Crystals that contain molybdenum compared by Young's modulus, density and longitudinal speed of sound

For 9 crystals that contain molybdenum we calculated the Young's modulus, density and longitudinal speed of sound with CHGNet 0.3.0, using the chgnet package. The results are collected in the table below.

| crystal | structure | Young's modulus (GPa) | density (g/cm³) | longitudinal speed of sound (km/s) |
|---|---|---|---|---|
| MoTeS | F-43m | 9 | 6.315 | 2.041 |
| W3Mo | P4/mmm | 163 | 16.662 | 4.816 |
| ZrHfNbMoO8 | P2 | 66 | 5.714 | 5.378 |
| In2MoO6 | P4_2/mnm | 113 | 6.063 | 5.545 |
| W3MoO12 | Cm | 122 | 6.006 | 5.812 |
| TiAg2MoO6 | P4/mmm | 165 | 6.237 | 6.300 |
| Re2MoO9 | Cmmm | 200 | 5.611 | 6.639 |
| W3MoO12 | Im-3m | 239 | 6.061 | 7.183 |
| MoTe2O9 | P4/mmm | 245 | 4.829 | 7.873 |

The table shows an inverse tendency between density and longitudinal speed of sound. A higher density mostly comes with a lower longitudinal speed of sound. A counterexample: TiAg2MoO6 (density 6.237 g/cm³, longitudinal speed of sound 6.300 km/s) and ZrHfNbMoO8 (density 5.714 g/cm³, longitudinal speed of sound 5.378 km/s). The density of TiAg2MoO6 is higher, yet its longitudinal speed of sound is higher.

MoTeS and TiAg2MoO6 have nearly the same density (6.315 g/cm³ and 6.237 g/cm³), but clearly different longitudinal speed of sound: 2.041 km/s against 6.300 km/s. Of the crystals listed, W3Mo has the highest density (16.662 g/cm³) and MoTe2O9 has the lowest density (4.829 g/cm³).